Each row holds one of 7 crystals that contain indium. The columns give elastic constant C11 and band gap. The values come from calculations with r2SCAN in VASP 6.6.1.

| crystal | structure | C11 (GPa) | band gap (eV) |
|---|---|---|---|
| Al2InBi3 | P3m1 | 72.39 | 0.000 |
| In4Sb3As | P-43m | 66.69 | 0.000 |
| InCuTe2 | I-42d | 67.97 | 0.435 |
| Ga5InAs6 | P3m1 | 132.29 | 0.447 |
| AlIn2Sb3 | I-4m2 | 88.39 | 0.605 |
| In4AsP3 | P-43m | 94.15 | 0.778 |
| AlIn4P5 | I-4m2 | 130.77 | 1.453 |

Compare Ga5InAs6 and AlIn4P5. Their elastic constant C11 is almost equal: 132.29 GPa and 130.77 GPa. Their band gap is not: 0.447 eV and 1.453 eV. Crystals with a higher elastic constant C11 mostly have a larger band gap as well. The rule has exceptions. One exception is Ga5InAs6. Its elastic constant C11 of 132.29 GPa exceeds the 94.15 GPa of In4AsP3. Its band gap, 0.447 eV, is nevertheless smaller than the 0.778 eV of In4AsP3.